## Calculated density and mean nearest-neighbour distance of crystals of three elements

I calculated the density and mean nearest-neighbour distance of 7 crystals of three elements with PET-OMat-S in UPET and list the results in the table below. Unlike the other columns, the mean atomic mass requires no calculation and is derived from the formula alone.

```
crystal,mean atomic mass (u),density (g/cm³),mean nearest-neighbour distance (Å)
CaCO3 (Ama2),20,2.6,1.51
NaNbO3 (R3m),33,4.2,2.03
LuScO3 (P3m1),54,7.4,2.16
HfNb2N3 (P-3m1),68,10.0,2.23
LiCuS (P4/nmm),34,3.9,2.41
CaHfPt10 (P6/mmm),181,16.6,2.73
ScTa2V (Pmm2),114,10.4,2.80
```

Of all entries, ScTa2V has the largest mean nearest-neighbour distance (2.80 Å) and CaCO3 the smallest (1.51 Å). A higher mean atomic mass mostly goes along with a larger mean nearest-neighbour distance in this set. An exception: LuScO3 has a higher mean atomic mass than LiCuS (54 u against 34 u), yet its mean nearest-neighbour distance of 2.16 Å is smaller than the 2.41 Å of LiCuS.